### Table of substitution energy and distance to the site's neighbours for nickel-doped crystals

Substitution energy and distance to the site's neighbours, calculated with r2SCAN in the unnamed code, for 6 nickel-doped crystals. Values are below.

| crystal | crystal structure | defect | substitution energy (eV) | mean distance to neighbours (Å) |
|---|---|---|---|---|
| Nb3Pt | Pm-3n | Ni-doped, cell of 32 atoms | 1.5 | 2.844 |
| Zr2Rh | I4/mcm | Ni-doped, cell of 24 atoms | 0.8 | 2.759 |
| Rh | fcc | Ni-doped, cell of 27 atoms | 0.4 | 2.670 |
| Pt2Ge | P-62m | Ni-doped, cell of 27 atoms | 0.3 | 2.773 |
| Fe3Ge | Fm-3m | Ni-doped, cell of 32 atoms | −0.7 | 2.490 |
| AlCu | C2/m | Ni-doped, cell of 30 atoms | −0.9 | 2.550 |

Largest value of distance to the site's neighbours is for Ni-doped Nb3Pt (2.844 Å). Smallest is for Ni-doped Fe3Ge (2.490 Å). Trend: higher substitution energy, larger distance to the site's neighbours. It holds for most rows, not all. Ni-doped Zr2Rh and Ni-doped Pt2Ge go against this. Substitution energy: 0.8 eV for Ni-doped Zr2Rh, 0.3 eV for Ni-doped Pt2Ge. Distance to the site's neighbours: 2.759 Å for Ni-doped Zr2Rh, 2.773 Å for Ni-doped Pt2Ge. So Ni-doped Zr2Rh has the higher substitution energy but the smaller distance to the site's neighbours. All defects here are neutral. Energies refer to exchange of atoms with the pure elements.